# Table of calculated density of states near the Fermi level and volume per atom for crystals of space group Pmmn that contain tin

The table below lists the density of states near the Fermi level and volume per atom of 17 crystals of space group Pmmn that contain tin, calculated at the PBEsol level with VASP 6.6.1. The mean atomic mass given in the table follows from the composition alone and does not depend on the calculations.

```
crystal   mean atomic mass (u)  DOS within 0.2 eV of the Fermi level (states/eV per atom)  volume per atom (Å³)
Cu2AgSn                     88                                                       0.26                15.315
NiAg2Sn                     98                                                       0.41                16.127
Cu2SnBi                    114                                                       0.39                20.500
Ag2PdSn                    110                                                       0.36                17.164
Cu2AuSn                    111                                                       0.26                15.411
NiCu2Sn                     76                                                       0.42                13.261
CuAg2Sn                     99                                                       0.28                16.794
In3Sn                      116                                                       0.51                25.855
Cu3Sn                       77                                                       0.27                13.857
Ag3Sn                      111                                                       0.26                18.158
CoCu2Sn                     76                                                       0.62                13.128
Ag2AuSn                    133                                                       0.29                18.256
CdSnSbBr                   108                                                       0.27                27.347
AgSn                       113                                                       0.37                21.255
NiPd2Sn                     98                                                       0.50                14.678
ScTaSnAs                   105                                                       0.59                20.406
Pd3Sn                      109                                                       0.38                15.680
```

Across the table, the mean atomic mass generally follows the volume per atom: where the volume per atom is larger, the mean atomic mass is usually higher too. This trend does not hold for every pair, however. Of CdSnSbBr and Ag2AuSn, CdSnSbBr has the larger volume per atom (27.347 Å³ against 18.256 Å³), yet its mean atomic mass (108 u) is lower than that of Ag2AuSn (133 u).

A further exception concerns ScTaSnAs and Cu2AuSn: although ScTaSnAs has the larger volume per atom (20.406 Å³ against 15.411 Å³), its mean atomic mass of 105 u is lower than the 111 u found for Cu2AuSn. Among the crystals in the table, CdSnSbBr has the largest volume per atom (27.347 Å³), whereas CoCu2Sn has the smallest (13.128 Å³).